# Crystals with the rock-salt structure that contain oxygen: Fermi velocity, density and lattice parameter a

For 6 crystals with the rock-salt structure that contain oxygen, Fermi velocity, density and lattice parameter a were calculated with revTPSS using VASP. The results are listed below. The mean atomic mass needs no calculation. It is fixed by the formula.

```json
[
  {"crystal": "TbO", "mean atomic mass (u)": 87.5, "mean Fermi velocity (×10⁵ m/s)": 1.83, "density (g/cm³)": 10.40, "a (Å)": 4.82},
  {"crystal": "NdO", "mean atomic mass (u)": 80.1, "mean Fermi velocity (×10⁵ m/s)": 3.02, "density (g/cm³)": 8.60, "a (Å)": 4.98},
  {"crystal": "LaO", "mean atomic mass (u)": 77.5, "mean Fermi velocity (×10⁵ m/s)": 7.41, "density (g/cm³)": 7.63, "a (Å)": 5.13},
  {"crystal": "CdO", "mean atomic mass (u)": 64.2, "mean Fermi velocity (×10⁵ m/s)": 2.27, "density (g/cm³)": 8.06, "a (Å)": 4.73},
  {"crystal": "YO", "mean atomic mass (u)": 52.5, "mean Fermi velocity (×10⁵ m/s)": 8.74, "density (g/cm³)": 6.32, "a (Å)": 4.80},
  {"crystal": "NiO", "mean atomic mass (u)": 37.3, "mean Fermi velocity (×10⁵ m/s)": 2.29, "density (g/cm³)": 6.73, "a (Å)": 4.19}
]
```

In most pairs of crystals, the one with the larger lattice parameter a also has the higher mean atomic mass. LaO and TbO run against this tendency. LaO has the larger lattice parameter a, 5.13 Å against 4.82 Å, yet its mean atomic mass is lower: 77.5 u against 87.5 u. The lattice parameter a of TbO is 4.82 Å, close to 4.80 Å for YO. Their mean atomic mass values, 87.5 u and 52.5 u, are clearly apart. Of all entries, LaO shows the largest lattice parameter a and NiO the smallest: 5.13 Å against 4.19 Å.